Below are the calculated defect formation energy and maximum gap near the Fermi level of 14 point defects in crystals that contain carbon. All values were obtained with PBE in GPAW.

```
crystal   crystal structure                                               defect  defect formation energy (eV)  max. gap near the Fermi level (eV)
Si3Sn2C5                 Cm    Si-on-Sn antisite (site 1 of 2), cell of 30 atoms                         -2.00                                1.21
TiSiC2                 P3m1                     O interstitial, cell of 37 atoms                         -1.14                                1.00
VSbC2                   R3m                   V-on-Sb antisite, cell of 28 atoms                         -0.73                                0.25
ScAlCS                 Pmm2                  Al-on-Sc antisite, cell of 32 atoms                          0.81                                0.69
KCaCO3F               P-6m2                    Ca interstitial, cell of 29 atoms                          1.93                                2.49
SiSnC2                 P3m1  C vacancy (next to 3 Si and 1 Sn), cell of 31 atoms                          2.07                                1.15
Si4SnC5               I-4m2                         Sn vacancy, cell of 49 atoms                          3.36                                0.66
SiC                    P3m1            C vacancy (site 3 of 5), cell of 39 atoms                          3.54                                0.70
Si6GeC5                P31m     C-on-Si antisite (site 1 of 3), cell of 36 atoms                          3.73                                0.82
Si2SnC3                P3m1            C vacancy (site 4 of 6), cell of 35 atoms                          3.86                                0.36
Si3SnC4               P-43m                   C-on-Si antisite, cell of 32 atoms                          4.17                                1.65
Si5SnC6                  Cm                     C interstitial, cell of 25 atoms                          5.42                                0.41
SnC                  P6_3mc                    Sn interstitial, cell of 37 atoms                          7.51                                0.26
GeC                wurtzite                    Ge interstitial, cell of 49 atoms                         10.81                                1.01
```

In these data, the defect formation energy gives no clear indication of the maximum gap near the Fermi level. Of the crystals listed, the Ca interstitial in KCaCO3F has the largest maximum gap near the Fermi level (2.49 eV) and the V-on-Sb antisite in VSbC2 the smallest maximum gap near the Fermi level (0.25 eV). Defect energies are for neutral defects, with atoms exchanged with the pure elements.